This table holds calculated band gap, minimum optical phonon frequency, density and maximum zone-centre phonon frequency without LO shift for 7 crystals of space group I4_1md. The calculations were done in the unnamed code at the HSE06 level.

| crystal | band gap (eV) | min. optical phonon at Γ (cm⁻¹) | density (g/cm³) | max. phonon at Γ, no LO shift (cm⁻¹) |
|---|---|---|---|---|
| HfTiO4 | 4.0 | 21.6 | 7.0 | 821.16 |
| Al2Se3 | 3.5 | 52.0 | 3.5 | 463.78 |
| Ga2Se3 | 2.7 | 47.9 | 4.4 | 306.95 |
| In2Se3 | 2.3 | 36.8 | 4.4 | 244.99 |
| AlIrO4 | 0.0 | 192.8 | 8.1 | 799.35 |
| InIrO4 | 0.0 | 106.7 | 8.8 | 780.64 |
| GaIrO4 | 0.0 | 146.6 | 8.9 | 776.71 |

- Along Al2Se3 3.5 eV, Ga2Se3 2.7 eV, In2Se3 2.3 eV, where only one element moves down its group, the band gap falls step by step.
- In most cases, the crystals with a higher minimum optical phonon frequency are those with a smaller band gap.
- One exception is Al2Se3. Its minimum optical phonon frequency is higher than that of In2Se3 (52.0 cm⁻¹ against 36.8 cm⁻¹), and still its band gap, at 3.5 eV, is larger than that of In2Se3, at 2.3 eV.
- The 3 crystals that contain iridium have a mean band gap of 0.0 eV. For the others, the mean is 3.1 eV.